### Crystals of space group Fmm2 that contain nitrogen compared by lattice parameter c, lattice parameter b and minimum direct gap

The table below lists the lattice parameter c, lattice parameter b and minimum direct gap of 6 crystals of space group Fmm2 that contain nitrogen, calculated with rVV10 in the unnamed plane-wave code.

```
crystal   c (Å)   b (Å)  minimum direct gap (eV)
BN       4.3549  6.6905                    4.485
AlB2N3   4.7025  8.1750                    3.648
GaB2N3   4.7410  8.2354                    3.548
InB2N3   4.9204  8.5469                    2.917
ScB2N3   4.8769  8.5181                    2.226
AlN      5.3040  5.9379                    2.013
```

At 4.485 eV, the minimum direct gap of BN is the largest listed, whereas that of AlN, at 2.013 eV, is the smallest. On the whole, the minimum direct gap runs against the lattice parameter c. Where the lattice parameter c is larger, the minimum direct gap is usually smaller.

Compare InB2N3 with ScB2N3. The former has the larger lattice parameter c, 4.9204 Å against 4.8769 Å, but its minimum direct gap is larger, 2.917 eV against 2.226 eV. Replacing one element by the next one down its group lowers the minimum direct gap at every step: AlB2N3 3.648 eV, GaB2N3 3.548 eV, InB2N3 2.917 eV.